Calculated elastic constant C12 and Young's modulus for crystals of space group Pa-3

The 11 crystals of space group Pa-3 in the table come with their elastic constant C12 and Young's modulus. These are PET-OMAD-S results from UPET 0.3.1. The mean atomic mass follows directly from each formula.

```
crystal,C12 (GPa),mean atomic mass (u),Young's modulus (GPa)
SiO2,173,20.03,543.5
AlAs,43,50.95,96.4
RuS2,60,55.06,291.4
HfO2,154,70.16,281.4
GaAs,36,72.32,94.1
ZnSe2,48,74.44,79.2
RuSe2,59,86.34,245.4
CdSe2,42,90.12,51.8
FeTe2,50,103.68,189.1
RuTe2,53,118.76,173.3
HgSe2,45,119.51,32.6
```

On the whole, the elastic constant C12 is higher in crystals whose Young's modulus is higher. Compare GaAs (Young's modulus 94.1 GPa, elastic constant C12 36 GPa) with HgSe2 (Young's modulus 32.6 GPa, elastic constant C12 45 GPa). Here the crystal with the higher Young's modulus has the lower elastic constant C12.